## Comparison of density and volume per atom across crystals of space group Cmmm

For 8 crystals of space group Cmmm, the density and volume per atom were calculated with EAM in LAMMPS. The results follow. Unlike the other columns, the mean atomic mass requires no calculation, only the formula.

```json
[
  {"crystal": "Fe7Ni", "density (g/cm³)": 7.97, "volume per atom (Å³)": 11.7, "mean atomic mass (u)": 56.2},
  {"crystal": "Al5Cu", "density (g/cm³)": 3.82, "volume per atom (Å³)": 14.4, "mean atomic mass (u)": 33.1},
  {"crystal": "CoW7", "density (g/cm³)": 17.94, "volume per atom (Å³)": 15.6, "mean atomic mass (u)": 168.2},
  {"crystal": "TiPt2", "density (g/cm³)": 15.48, "volume per atom (Å³)": 15.7, "mean atomic mass (u)": 146.0},
  {"crystal": "Al7Co", "density (g/cm³)": 3.25, "volume per atom (Å³)": 15.8, "mean atomic mass (u)": 31.0},
  {"crystal": "TaMo5", "density (g/cm³)": 11.47, "volume per atom (Å³)": 15.9, "mean atomic mass (u)": 110.1},
  {"crystal": "TiW5", "density (g/cm³)": 16.61, "volume per atom (Å³)": 16.1, "mean atomic mass (u)": 161.2},
  {"crystal": "TiAl2", "density (g/cm³)": 3.39, "volume per atom (Å³)": 16.6, "mean atomic mass (u)": 33.9}
]
```

The data give no clear trend of volume per atom with density. For a crystal, density equals mean atomic mass over volume per atom. Mass in u divided by volume in Å³, times 1.6605, yields g/cm³. The 3 crystals that contain titanium have a mean volume per atom of 16.1 Å³, against 14.7 Å³ for the others. Of all entries, TiAl2 has the largest volume per atom, at 16.6 Å³. Fe7Ni has the smallest, at 11.7 Å³.